## Films that contain cadmium: computed ionisation energy, electron affinity and minimum direct gap

PBEsol calculations with VASP were performed for 13 films that contain cadmium, and the resulting ionisation energy, electron affinity and minimum direct gap are given in the table. The crystal structures were not relaxed in these calculations but taken from a prior relaxation with PBE.

| crystal | crystal structure | film | ionisation energy (eV) | electron affinity (eV) | minimum direct gap (eV) |
|---|---|---|---|---|---|
| CdF2(110) | fluorite | 9.7 Å | 7.4 | 4.77 | 2.79 |
| MgCdTe2(11-20) | P3m1 | 4.6 Å | 5.8 | 3.32 | 2.52 |
| Cd3Br2F4(111) | – | 10 Å, Br at the surface | 7.1 | 5.18 | 1.95 |
| Cd2As2O7(110) | C2/m | 16.7 Å | 7.3 | 5.67 | 1.82 |
| ZnCdSeS(11-20) | P3m1 | 8.2 Å | 5.9 | 4.15 | 1.77 |
| Cd2TeSe(11-20) | P3m1 | 6.8 Å | 5.7 | 4.02 | 1.64 |
| CdSe(10-10) | wurtzite | 7.6 Å | 5.8 | 4.46 | 1.29 |
| CdSn2O3(100) | C2/m | 13.7 Å | 4.3 | 3.02 | 1.24 |
| AlInCdO4(11-20) | R3m | 8.4 Å | 5.9 | 4.80 | 1.14 |
| CdS(10-10) | P6_3mc | 10.9 Å | 5.8 | 4.68 | 1.13 |
| CdTe(10-10) | wurtzite | 16.2 Å | 5.3 | 4.30 | 1.02 |
| CdHgTeS(11-20) | R3m | 8.9 Å | 5.5 | 4.51 | 0.95 |
| ZnCdO2(11-20) | R3m | 6.9 Å | 5.8 | 4.92 | 0.88 |

The ionisation energies range from 4.3 eV for CdSn2O3(100) to 7.4 eV for CdF2(110). In most cases, the ionisation energy is higher where the electron affinity is larger. This tendency is not followed by CdHgTeS(11-20) and MgCdTe2(11-20). Although the electron affinity of CdHgTeS(11-20) is larger (4.51 eV against 3.32 eV), its ionisation energy of 5.5 eV is lower than the 5.8 eV of MgCdTe2(11-20). CdF2(110) and CdS(10-10) have nearly the same electron affinity (4.77 eV and 4.68 eV) but clearly different ionisation energies (7.4 eV and 5.8 eV).